## Crystals of the WC type: density of states near the Fermi level and Fermi velocity

Using PBE in Elk 10.4.9, I worked out the density of states near the Fermi level and Fermi velocity for 11 crystals of the WC type, and these calculated values make up the table below. Before these calculations, the structures were relaxed using a different method, PBEsol. It should be said that the mean atomic mass is taken from the formula and is not an output of the calculations.

| crystal | mean atomic mass (u) | DOS within 0.2 eV of the Fermi level (states/eV per atom) | mean Fermi velocity (×10⁵ m/s) |
|---|---|---|---|
| ErSc | 106.1 | 4.3 | 0.83 |
| ZrHf | 134.9 | 0.9 | 3.09 |
| CrN | 33.0 | 0.7 | 3.45 |
| HfN | 96.2 | 0.8 | 3.47 |
| TiZn | 56.6 | 0.6 | 3.61 |
| GaN | 41.9 | 0.3 | 4.97 |
| MoN | 55.0 | 0.5 | 6.41 |
| WN | 98.9 | 0.5 | 7.31 |
| CuPt | 129.3 | 0.4 | 7.57 |
| InP | 72.9 | 0.5 | 8.53 |
| BN | 12.4 | 0.2 | 8.80 |

The Fermi velocity ranges from 0.83 ×10⁵ m/s for ErSc up to 8.80 ×10⁵ m/s for BN. Crystals whose density of states near the Fermi level is higher mostly turn out to have a lower Fermi velocity.

InP goes against this. Its density of states near the Fermi level is higher than that of GaN (0.5 states/eV per atom against 0.3 states/eV per atom), yet its Fermi velocity is higher (8.53 ×10⁵ m/s against 4.97 ×10⁵ m/s). Along CrN 3.45 ×10⁵ m/s, MoN 6.41 ×10⁵ m/s, WN 7.31 ×10⁵ m/s the Fermi velocity grows with each step down the group.